The bulk modulus, shear modulus, Debye temperature and band gap shown here for 6 crystals that contain arsenic were obtained by calculation, with LDA as the method and CP2K 2026.2 as the program.

```
crystal	structure	bulk modulus (GPa)	shear modulus (GPa)	elastic Debye temperature (K)	band gap (eV)
GaIn3BiAs3	Amm2	53.3	23	209.4	0.000
GaIn3SbAs3	Amm2	56.4	27	241.1	0.000
Ga3InSb3As	Cm	56.0	32	257.1	0.000
Al3GaSb2As2	Cmm2	64.0	37	325.4	0.440
Al4As3P	R3m	77.7	44	423.8	1.380
B2SbAs	P-4m2	123.1	109	566.7	0.858
```

Averaged over the 3 crystals that contain indium, the band gap comes to 0.000 eV. For the remaining crystals the mean is 0.893 eV. On the whole, crystals with a larger band gap also have a higher bulk modulus, though the pattern is not without exceptions. The tendency does not always hold. For Al4As3P the band gap is 1.380 eV, for B2SbAs it is 0.858 eV. The bulk modulus of Al4As3P is 77.7 GPa, which is lower than the 123.1 GPa of B2SbAs. Whether all of these crystals can be made is not something such calculations reveal. Some of them exist only on paper.